Here we compare band gaps for 15 crystals of space group P1. The values come from calculations with r2SCAN, run in VASP. The structures were relaxed beforehand with PBEsol, a different method. Unlike the other values, the mean atomic mass is not computed. It is read off the formula.

```
crystal         band gap (eV)  mean atomic mass (u)
In4SbAsP2               0.000                    90
Al10Sb5As4P             1.339                    60
YScTa2O8                3.766                    52
In12Bi2SbAs3P6          0.000                    97
In4BiAsP2               0.000                   101
Na2CaZrO4               3.882                    30
Ba2AsPBr2               0.277                    90
Pt2Te3Se                0.000                   142
GaIn3Te3S               0.000                   104
Sn6Te3SeS4              0.000                    93
Al6GaInAs8              1.710                    59
ZrHf2TiO8               3.331                    52
Al6Ga4In2As3P9          1.653                    49
KCrSbAsS7               0.942                    47
MnReSb8                 0.000                   122
```

As a rule, a higher mean atomic mass goes with a smaller band gap. Some crystals may not follow it. Not every crystal fits. Al6GaInAs8 has a higher mean atomic mass than KCrSbAsS7 (59 u against 47 u), but a larger band gap (1.710 eV against 0.942 eV).